### Table of elastic constant C11, shear modulus, mean nearest-neighbour distance and maximum zone-centre phonon frequency without LO shift, crystals of space group P-3m1 that contain oxygen

The following table contains the elastic constant C11, shear modulus, mean nearest-neighbour distance and maximum zone-centre phonon frequency without LO shift of 11 crystals of space group P-3m1 that contain oxygen. All values are calculated, using SevenNet-0 in SevenNet 0.13.0.

```json
[
  {"crystal": "SnSiO4", "C11 (GPa)": 127.9, "shear modulus (GPa)": 25.89, "mean nearest-neighbour distance (Å)": 1.7399, "max. phonon at Γ, no LO shift (cm⁻¹)": 1127.96},
  {"crystal": "GaInCu2O4", "C11 (GPa)": 165.8, "shear modulus (GPa)": 31.35, "mean nearest-neighbour distance (Å)": 1.9231, "max. phonon at Γ, no LO shift (cm⁻¹)": 718.62},
  {"crystal": "ScAlIn2O4", "C11 (GPa)": 168.0, "shear modulus (GPa)": 34.84, "mean nearest-neighbour distance (Å)": 2.1182, "max. phonon at Γ, no LO shift (cm⁻¹)": 568.65},
  {"crystal": "ScInCu2O4", "C11 (GPa)": 172.3, "shear modulus (GPa)": 32.94, "mean nearest-neighbour distance (Å)": 1.9279, "max. phonon at Γ, no LO shift (cm⁻¹)": 701.39},
  {"crystal": "ScGaCu2O4", "C11 (GPa)": 178.6, "shear modulus (GPa)": 37.61, "mean nearest-neighbour distance (Å)": 1.9071, "max. phonon at Γ, no LO shift (cm⁻¹)": 702.22},
  {"crystal": "ScAlCu2O4", "C11 (GPa)": 187.8, "shear modulus (GPa)": 49.96, "mean nearest-neighbour distance (Å)": 1.8986, "max. phonon at Γ, no LO shift (cm⁻¹)": 733.32},
  {"crystal": "Ba3Sc2HfO9", "C11 (GPa)": 200.4, "shear modulus (GPa)": 61.62, "mean nearest-neighbour distance (Å)": 2.2689, "max. phonon at Γ, no LO shift (cm⁻¹)": 665.46},
  {"crystal": "LaCe2O3", "C11 (GPa)": 202.7, "shear modulus (GPa)": 54.04, "mean nearest-neighbour distance (Å)": 2.4965, "max. phonon at Γ, no LO shift (cm⁻¹)": 349.82},
  {"crystal": "TiNb2O6", "C11 (GPa)": 283.5, "shear modulus (GPa)": 69.34, "mean nearest-neighbour distance (Å)": 2.1273, "max. phonon at Γ, no LO shift (cm⁻¹)": 426.78},
  {"crystal": "BaSr2Hf3O9", "C11 (GPa)": 288.7, "shear modulus (GPa)": 94.31, "mean nearest-neighbour distance (Å)": 2.2401, "max. phonon at Γ, no LO shift (cm⁻¹)": 795.34},
  {"crystal": "Hf2CO", "C11 (GPa)": 311.5, "shear modulus (GPa)": 70.22, "mean nearest-neighbour distance (Å)": 2.2810, "max. phonon at Γ, no LO shift (cm⁻¹)": 518.90}
]
```

In most cases, a crystal with a higher elastic constant C11 also has a higher shear modulus. ScInCu2O4 and ScAlIn2O4 run against this tendency. ScInCu2O4 has the higher elastic constant C11 of the two (172.3 GPa against 168.0 GPa), yet its shear modulus is lower (32.94 GPa against 34.84 GPa). The elastic constant C11 ranges from 127.9 GPa for SnSiO4 to 311.5 GPa for Hf2CO. For ScAlCu2O4 187.8 GPa, ScGaCu2O4 178.6 GPa, ScInCu2O4 172.3 GPa, which differ only by one element taken down its group, the elastic constant C11 falls from each member to the next. Of the crystals in the table, 3 contain hafnium. Their mean elastic constant C11 is 266.9 GPa, while that of the other crystals is 185.8 GPa.